# Table of longitudinal speed of sound, Poisson's ratio and Fermi velocity for crystals that contain phosphorus

The table below gives the longitudinal speed of sound, Poisson's ratio and Fermi velocity of 6 crystals that contain phosphorus, all calculated with r2SCAN in VASP.

```
crystal              longitudinal speed of sound (km/s)  Poisson's ratio  mean Fermi velocity (×10⁵ m/s)
NbP (NiAs type)                                    7.22             0.26                            3.72
ThP (CsCl type)                                    4.09             0.34                            5.15
TiP (rock salt)                                    7.87             0.24                            5.37
Zr2PC (P4/mmm)                                     7.51             0.22                            7.49
CuPbPF (P4/mmm)                                    3.94             0.29                           10.74
Ir2P (antifluorite)                                5.24             0.35                           10.99
```

Crystals with a higher Poisson's ratio tend to have a lower longitudinal speed of sound, although the relation is not strict. The tendency does not hold for Ir2P and CuPbPF. With a Poisson's ratio of 0.35, Ir2P exceeds CuPbPF (0.29), while its longitudinal speed of sound of 5.24 km/s is higher than the 3.94 km/s of CuPbPF. No crystal in the table exceeds the longitudinal speed of sound of TiP, which is 7.87 km/s, and none falls below that of CuPbPF, which is 3.94 km/s.